**Calculated density of states near the Fermi level and substitution energy for arsenic-doped crystals**

Listed below are 12 arsenic-doped crystals with their density of states near the Fermi level and substitution energy. All values were calculated with r2SCAN in GPAW 26.7.0.

| crystal | crystal structure | defect | DOS within 0.4 eV of the Fermi level (states/eV per atom) | substitution energy (eV) |
|---|---|---|---|---|
| Hf3Te2Se2S2 | – | As-doped, sheet, cell of 27 atoms | 0.10 | 0.96 |
| Si2GeC | P3m1 | As-doped, cell of 32 atoms | 0.11 | -0.53 |
| Li3Zn | Fm-3m | As-doped, cell of 32 atoms | 0.36 | -2.41 |
| Co3NiSi8 | Pm-3m | As-doped, cell of 24 atoms | 0.23 | 0.81 |
| CaPd2Ge2 | I4/mmm | As-doped, cell of 25 atoms | 0.49 | -0.19 |
| NiWP | P-62m | As-doped, cell of 27 atoms | 0.56 | 1.35 |
| PdSi | P2_13 | As-doped, cell of 32 atoms | 0.35 | 0.31 |
| SiSn2 | Imma | As-doped, cell of 30 atoms | 0.13 | 0.03 |
| SrAuSi3 | I4mm | As-doped, cell of 25 atoms | 0.25 | -0.11 |
| Si4Ge2SnC3 | P3m1 | As-doped, cell of 30 atoms | 0.17 | 1.23 |
| Si3C | P3m1 | As-doped, cell of 32 atoms | 0.14 | 0.14 |
| Si5C | P2/m | As-doped, cell of 24 atoms | 0.09 | -1.34 |

The highest density of states near the Fermi level in the table is found for As-doped NiWP (0.56 states/eV per atom), and the lowest for As-doped Si5C (0.09 states/eV per atom). Within this table, the density of states near the Fermi level gives no clear indication of the substitution energy. For the 8 crystals that contain silicon, the mean density of states near the Fermi level is 0.18 states/eV per atom. For the remaining ones, it is 0.38 states/eV per atom. Neutral defects were assumed throughout, with energies referred to exchange of atoms with the pure elements.